The values in this table were calculated, not taken from elsewhere: density of states near the Fermi level and maximum shift of a host atom for 14 point defects in crystals that contain iridium, from r2SCAN runs in VASP 6.6.1.

```
crystal     crystal structure                                                defect  DOS within 0.4 eV of the Fermi level (states/eV per atom)  max. shift of a host atom (Å)
IrRuO4                P-42_1m                          Ir vacancy, cell of 23 atoms                                                        0.5                           0.23
Al2RhIr                P4/mmm                          Ir vacancy, cell of 31 atoms                                                        0.2                           0.12
Be2AlGaIr4               R-3m                   Be-on-Ga antisite, cell of 32 atoms                                                        0.3                           0.06
IrSi2                fluorite                     Ir interstitial, cell of 49 atoms                                                        0.3                           0.11
SrIr2             cubic Laves                      N interstitial, cell of 25 atoms                                                        0.7                           0.34
Ir                        fcc                      C interstitial, cell of 28 atoms                                                        0.9                           0.11
AlIr3              Cu3Au type                   Al-on-Ir antisite, cell of 32 atoms                                                        0.9                           0.08
LiGa2Ir               Heusler                   Ga-on-Ir antisite, cell of 32 atoms                                                        0.3                           0.08
Ta2NbIr               Heusler                          Ta vacancy, cell of 31 atoms                                                        0.6                           0.08
Ir2P             antifluorite                          Ir vacancy, cell of 23 atoms                                                        0.4                           0.06
Cu7Ir                  P4/mmm            Cu vacancy (site 3 of 4), cell of 31 atoms                                                        0.6                           0.04
IrRu5                     R32  Ru vacancy (next to 3 Ir and 9 Ru), cell of 23 atoms                                                        0.9                           0.05
Ba2IrO4                I4/mmm            O vacancy (next to 1 Ir), cell of 34 atoms                                                        0.4                           0.23
LiBeCuIr                F-43m                   Be-on-Ir antisite, cell of 32 atoms                                                        0.2                           0.10
```

Across these crystals, knowing the density of states near the Fermi level told little about the maximum shift of a host atom. The N interstitial in SrIr2 had the largest maximum shift of a host atom in the table (0.34 Å), and the Cu vacancy in Cu7Ir had the smallest maximum shift of a host atom (0.04 Å).